The following values are calculated, not measured: density and volume per atom for 7 crystals of space group P6_3/mmc, obtained with PBE+D3(BJ) in VASP 6.6.1. The mean atomic mass requires no calculation beyond the formula itself.

```
crystal  density (g/cm³)  volume per atom (Å³)  mean atomic mass (u)
Re                  21.1                  14.7                186.21
Sb                   7.7                  26.1                121.76
Cr                   7.5                  11.6                 52.00
Ti2AlN               4.4                  12.8                 34.18
AlN                  3.5                   9.7                 20.49
Sr                   2.8                  52.3                 87.62
Mg                   1.9                  21.7                 24.30
```

The mean atomic mass and the density broadly rise together. Crystals with a higher mean atomic mass mostly also have a higher density. Compare Sr with Ti2AlN. The mean atomic mass is 87.62 u for Sr and 34.18 u for Ti2AlN, so it is higher for Sr, yet the density of Sr, 2.8 g/cm³, is lower than the 4.4 g/cm³ of Ti2AlN. Since density is the mean atomic mass divided by the volume per atom, Sr can be less dense than Ti2AlN while having heavier atoms. This is the case here because each atom of Sr occupies more volume, 52.3 Å³ compared with 12.8 Å³. At the upper end of the density values is Re with 21.1 g/cm³. At the lower end is Mg with 1.9 g/cm³.